The table below lists minimum direct gap and volume per atom for 11 crystals that contain titanium. All values are calculated, using optB88-vdW in SIESTA.

| crystal | structure | minimum direct gap (eV) | volume per atom (Å³) |
|---|---|---|---|
| HfTiO4 | C2 | 2.850 | 12.97 |
| Sr2HfTiO6 | P4/mmm | 2.163 | 13.18 |
| TiBr2F2 | Cmmm | 0.534 | 24.36 |
| HfTiPb2O6 | Pmm2 | 2.520 | 13.74 |
| Sr2TiSnO6 | P4/mmm | 2.331 | 13.06 |
| Zr3TiS8 | Amm2 | 0.500 | 20.32 |
| SrTiO3 | cubic perovskite | 2.217 | 12.15 |
| TiSi2O6 | C222 | 4.249 | 15.87 |
| BaCaTi2O6 | P4mm | 2.320 | 12.41 |
| TiO2 | P4_2/nmc | 2.457 | 10.04 |
| TiSi3O8 | P2/m | 1.219 | 8.70 |

For volume per atom, TiBr2F2 is at the top with 24.36 Å³. TiSi3O8 is at the bottom with 8.70 Å³. I see no clear link between volume per atom and minimum direct gap in this table.